# Calculated elastic constant C44 and elastic constant C13 for crystals of space group P4/nmm

Here we list elastic constant C44 and elastic constant C13 for 13 crystals of space group P4/nmm. The calculations used PBEsol and were run in VASP.

```
crystal  C44 (GPa)  C13 (GPa)
MgInBi           3      17.84
KMgP            15      18.62
SrBrF           28      36.13
SrZnNF          14      52.44
HfSnSe          41      55.39
ScCuAs2         58      75.77
ZrTiAg          56      91.23
AlCu            86      91.73
CaHfN2          38      94.36
TaSiAs          99      96.30
ThSeO           71      96.90
TaSiGe         144     120.47
TaNi           110     181.75
```

The elastic constant C13 is highest for TaNi and lowest for MgInBi. The values are 181.75 GPa and 17.84 GPa. In most cases, the elastic constant C44 is higher where the elastic constant C13 is higher. This is a tendency, not a rule. Compare CaHfN2 and ScCuAs2. CaHfN2 has the higher elastic constant C13, 94.36 GPa against 75.77 GPa. But its elastic constant C44 is lower, 38 GPa against 58 GPa. The 3 crystals that contain tantalum have a mean elastic constant C13 of 132.84 GPa. The others have a mean of 63.04 GPa.